A look at mean nearest-neighbour distance and formation energy in crystals of space group Amm2

None of the values below were measured. The mean nearest-neighbour distance and formation energy of these 12 crystals of space group Amm2 were calculated with PBEsol in VASP. Mean atomic mass comes straight from the formula rather than from the calculations.

```
crystal       mean atomic mass (u)  mean nearest-neighbour distance (Å)  formation energy (eV/atom)
Mg5Al3                          25                                 2.98                      0.0178
Al4Ag3                          62                                 2.69                     −0.0117
Al5Ag3                          57                                 2.78                     −0.0471
Nb2PtW                         141                                 2.74                     −0.1996
Cd2Pb4TeSe4S                   127                                 2.81                     −0.4353
Ti2AlCo2Ir                      72                                 2.52                     −0.5106
NiPd5Ge3                        90                                 2.45                     −0.5379
TaNbCN                          75                                 2.19                     −0.9194
KScHf2Se6                       91                                 2.67                     −1.1637
TaNbN2                          75                                 2.21                     −1.3705
Sr3HfTiSnO9                     50                                 2.12                     −3.0231
NaLaHf2O6                       61                                 2.13                     −3.3585
```

Mg5Al3 tops the list for mean nearest-neighbour distance with 2.98 Å, while Sr3HfTiSnO9 comes last with 2.12 Å. By and large, the larger the mean nearest-neighbour distance, the higher the formation energy. The tendency has exceptions, among them Cd2Pb4TeSe4S and Al4Ag3. Although the mean nearest-neighbour distance of Cd2Pb4TeSe4S is larger, at 2.81 Å against 2.69 Å, its formation energy is lower: −0.4353 eV/atom against −0.0117 eV/atom.